**A look at crystals that contain aluminium through their density of states near the Fermi level and density**

Here are 8 crystals that contain aluminium, each with its density of states near the Fermi level and density as calculated by PBE+rVV10L. The calculations were run in VASP 6.6.1.

| crystal | DOS within 0.2 eV of the Fermi level (states/eV per atom) | density (g/cm³) |
|---|---|---|
| Sr5AlCd4 (P4/mmm) | 0.691 | 4.70 |
| AlSb (Pmmn) | 0.442 | 5.13 |
| AlNi (CsCl type) | 0.421 | 5.92 |
| Al2Pt (antifluorite) | 0.396 | 7.92 |
| GaAlSb2 (C222) | 0.378 | 5.97 |
| Al4Cu (I4/mmm) | 0.347 | 3.74 |
| AlCu (Pmmn) | 0.263 | 5.53 |
| NbAl3 (I4/mmm) | 0.136 | 4.54 |

There is no evident pattern connecting the density with the density of states near the Fermi level among these crystals. The highest density of states near the Fermi level belongs to Sr5AlCd4 (0.691 states/eV per atom), while NbAl3 has the lowest (0.136 states/eV per atom).